## Calculated density of states near the Fermi level and mean nearest-neighbour distance of films with (001) faces

The following 12 films with (001) faces were calculated with r2SCAN in the unnamed plane-wave code, and the table gives their density of states near the Fermi level and mean nearest-neighbour distance.

\begin{tabular}{lrrrr}
\hline
crystal & crystal structure & film & DOS within 0.2 eV of the Fermi level (states/eV per atom) & mean nearest-neighbour distance (Å) \\
\hline
Pt(001) & fcc & 5.9 Å & 1.654 & 2.742 \\
CoMo2S4(001) & C2/m & 10.8 Å & 0.687 & 2.265 \\
NbWSi(001) & – & 10 Å, Si at the surface & 0.651 & 2.611 \\
AlIn2Fe4(001) & – & 10 Å, In at the surface & 0.620 & 2.536 \\
Nb4O5(001) & P4\_2/nmc & 4.8 Å & 0.516 & 2.014 \\
CuPSe(001) & Pnma & 10.7 Å & 0.478 & 2.210 \\
Sr2CrO4(001) & I4/mmm & 12.5 Å & 0.427 & 2.100 \\
Cu4BiAs3S4(001) & – & 11 Å, Bi at the surface & 0.362 & 2.245 \\
NbPSe(001) & Immm & 12.4 Å & 0.316 & 2.536 \\
InCu6Sn(001) & – & 10 Å, In at the surface & 0.311 & 2.575 \\
Al3Fe4(001) & – & 10 Å, Al at the surface & 0.311 & 2.467 \\
Al2Cu2Pt(001) & C2/m & 17.8 Å & 0.277 & 2.501 \\
\hline
\end{tabular}

Of the crystals listed, Pt(001) has the highest density of states near the Fermi level, at 1.654 states/eV per atom, and Al2Cu2Pt(001) the lowest, at 0.277 states/eV per atom. No clear dependence of the density of states near the Fermi level on the mean nearest-neighbour distance can be read from the table.